Calculated shear modulus and longitudinal speed of sound of crystals of space group Cmmm

MACE was used with MACE-MPA-0 to calculate the shear modulus and longitudinal speed of sound of 17 crystals of space group Cmmm. The table gives the results.

| crystal | shear modulus (GPa) | longitudinal speed of sound (km/s) |
|---|---|---|
| Ba3Ni | 4.8 | 2.200 |
| LiZr2InNi | 29.8 | 3.831 |
| Hf3TiSi4 | 48.0 | 4.679 |
| HfFeH2 | 57.2 | 4.881 |
| TiNbPd14 | 68.0 | 4.900 |
| Fe2CoPt | 82.0 | 5.211 |
| Fe4PdRu | 49.7 | 5.269 |
| GaFe5 | 76.2 | 5.891 |
| MnFe4Co3 | 90.9 | 6.070 |
| CoMo7 | 91.1 | 6.290 |
| IrRuO4 | 83.5 | 6.383 |
| TiTa2NbO8 | 82.3 | 6.803 |
| ZrTiNi4Si4 | 83.8 | 6.851 |
| Ni2CuO3 | 92.0 | 6.968 |
| Zr3GeO8 | 84.0 | 7.443 |
| ZrGeO4 | 96.3 | 7.707 |
| ScAsO4 | 92.8 | 7.962 |

Crystals with a higher shear modulus mostly have a higher longitudinal speed of sound as well. MnFe4Co3 and TiTa2NbO8 break the tendency. With 90.9 GPa, the shear modulus of MnFe4Co3 is higher than the 82.3 GPa of TiTa2NbO8. Its longitudinal speed of sound, 6.070 km/s, is lower than the 6.803 km/s of TiTa2NbO8. The longitudinal speed of sound is highest for ScAsO4 and lowest for Ba3Ni. The values are 7.962 km/s and 2.200 km/s.

Whether all of these crystals can be made is not shown by such calculations. Some have never been more than hypothetical.